# Results for crystals that contain copper: effective hole mass and band gap

Calculations with GLLB-SC in GPAW give the effective hole mass and band gap of 6 crystals that contain copper, collected in the table. The structures used here were obtained from an earlier relaxation with PBEsol. Mean atomic masses follow from the composition and are not outputs of the calculations.

| crystal | mean atomic mass (u) | hole mass (mₑ) | band gap (eV) |
|---|---|---|---|
| AlGaCu2Se4 (I-4) | 67 | 0.307 | 1.7 |
| MgCu2SnS4 (I-4) | 50 | 0.447 | 1.5 |
| Cu4I3Cl (Cm) | 84 | 0.507 | 2.2 |
| CuBS2 (I-42d) | 35 | 0.577 | 3.1 |
| CsCu2I3 (Cmcm) | 107 | 0.857 | 3.9 |
| CsCu2Cl3 (Cmcm) | 61 | 2.710 | 4.7 |

Crystals with a larger effective hole mass tend to have a larger band gap as well. The trend does not hold for MgCu2SnS4 and AlGaCu2Se4. Although the effective hole mass of MgCu2SnS4 is larger (0.447 mₑ versus 0.307 mₑ), its band gap, 1.5 eV, is smaller than that of AlGaCu2Se4, 1.7 eV. The largest effective hole mass belongs to CsCu2Cl3 (2.710 mₑ), the smallest to AlGaCu2Se4 (0.307 mₑ).